## Results for crystals of four elements: formation energy, density and band gap

For 12 crystals of four elements, the formation energy, density and band gap were calculated with MS2 using GPAW. The results are collected in the following table.

| crystal | structure | formation energy (eV/atom) | density (g/cm³) | band gap (eV) |
|---|---|---|---|---|
| GaB3Sb2P2 | Cmm2 | 0.156 | 5.070 | 0.2 |
| AlGaAg2Se4 | I-4 | −0.510 | 5.307 | 1.1 |
| BaScGeH | P-6m2 | −0.607 | 4.687 | 0.0 |
| MgGeAsP | I2_12_12_1 | −0.354 | 3.613 | 1.7 |
| BaAlGeH | P3m1 | −0.607 | 4.628 | 0.9 |
| Be2InN2Cl | P-6m2 | −0.393 | 4.907 | 1.1 |
| YBe2N2Cl | P-6m2 | −1.039 | 4.034 | 1.3 |
| CaMgAsI | Pmm2 | −0.952 | 3.019 | 1.4 |
| NaCNO | R3m | −0.913 | 1.928 | 4.8 |
| CuBiNF | P3m1 | −0.059 | 7.677 | 0.5 |
| Be2GaN2Cl | P-6m2 | −0.493 | 4.204 | 1.1 |
| Pb3TeSeS | P3m1 | −0.457 | 8.136 | 0.4 |

The crystals Pb3TeSeS and NaCNO mark the two ends of the range in density, with 8.136 g/cm³ and 1.928 g/cm³, respectively. The band gap and the density show a broad tendency to run in opposite directions. Crystals with a larger band gap mostly have a lower density. A counterexample is provided by AlGaAg2Se4 and BaScGeH. The former has the larger band gap, 1.1 eV as opposed to 0.0 eV, but the higher density, 5.307 g/cm³ as opposed to 4.687 g/cm³.

The results say nothing about whether every crystal listed can be produced. Some of them are known only from calculations.